## Density of states near the Fermi level and lattice parameter a calculated for crystals of space group P-4m2 that contain carbon

This table records the calculated density of states near the Fermi level and lattice parameter a for 7 crystals of space group P-4m2 that contain carbon. All calculations were done with LAK in VASP.

| crystal | DOS within 0.2 eV of the Fermi level (states/eV per atom) | a (Å) |
|---|---|---|
| SiGe2C | 0.02 | 3.60 |
| GeSn2C | 0.04 | 4.01 |
| SiSn2C | 0.04 | 3.95 |
| Ge3C | 0.04 | 3.67 |
| TaSiC2 | 0.51 | 3.24 |
| NbSiC2 | 0.72 | 3.23 |
| MoSiC2 | 0.73 | 3.15 |

A larger lattice parameter a tended to go with a lower density of states near the Fermi level in this set. The tendency did not hold for GeSn2C and SiGe2C. Although the lattice parameter a of GeSn2C was larger (4.01 Å, compared with 3.60 Å), its density of states near the Fermi level came out higher (0.04 states/eV per atom, compared with 0.02 states/eV per atom).